Data set of films that contain aluminium with electron affinity and band gap

Listed below are the electron affinity and band gap of 8 films that contain aluminium, as calculated with PBEsol+D3 in SIESTA. All structures were first relaxed with PBE, and these relaxed structures were used here.

```
crystal          crystal structure    film  electron affinity (eV)  band gap (eV)
AlGaO3(11-20)                  R3c   7.4 Å                   4.966            2.1
AlGa2SbAs2(010)                 Cm   6.3 Å                   4.708            0.2
Al2InSb3(11-20)               P3m1   6.7 Å                   4.584            0.2
AlSb(110)              zinc blende  13.2 Å                   4.045            0.7
GaAlSb2(11-20)                 R3m  13.2 Å                   3.890            0.7
AlN(110)               zinc blende   9.3 Å                   3.132            2.6
Al2O3(100)                    C2/m  11.6 Å                   2.923            4.1
LaAlO3(100)                 I4/mcm  10.8 Å                   2.500            3.7
```

Sorting by electron affinity brings out a trend: the band gap is mostly smaller where the electron affinity is larger, even if not in every case. Against this tendency, AlGaO3(11-20) has a larger electron affinity than Al2InSb3(11-20) (4.966 eV against 4.584 eV) but a larger band gap (2.1 eV against 0.2 eV).